Films that contain zinc: computed electron affinity and minimum direct gap

The table lists the electron affinity and minimum direct gap of 8 films that contain zinc, which we calculate with TPSS in VASP 6.6.1. A relaxation with PBEsol precedes these calculations and fixes the structures.

```
crystal,crystal structure,film,electron affinity (eV),minimum direct gap (eV)
ZnCl2(100),Pna2_1,9.6 Å,3.58,3.586
MgZn3SeS3(010),Cm,5.8 Å,3.12,2.994
Zn2SeS(11-20),R3m,3.9 Å,3.05,2.890
MgZn3Se2S2(11-20),P3m1,9.8 Å,3.34,2.532
ZnCd2SeS2(100),I-4m2,4.1 Å,3.45,2.164
InGaZnO4(11-20),R3m,6.6 Å,4.54,1.879
Mg3ZnO4(110),–,"12 Å, Zn at the surface",4.20,1.531
Mg3Zn2O5(110),–,"7 Å, Zn at the surface",4.49,1.192
```

Sorting by minimum direct gap, we find that the electron affinity mostly falls as the minimum direct gap rises. A comparison of ZnCl2(100) and Zn2SeS(11-20) runs against this tendency. ZnCl2(100) has the larger minimum direct gap of the two (3.586 eV against 2.890 eV), while its electron affinity (3.58 eV) is larger than that of Zn2SeS(11-20) (3.05 eV). The largest value of the minimum direct gap belongs to ZnCl2(100) (3.586 eV) and the smallest to Mg3Zn2O5(110) (1.192 eV).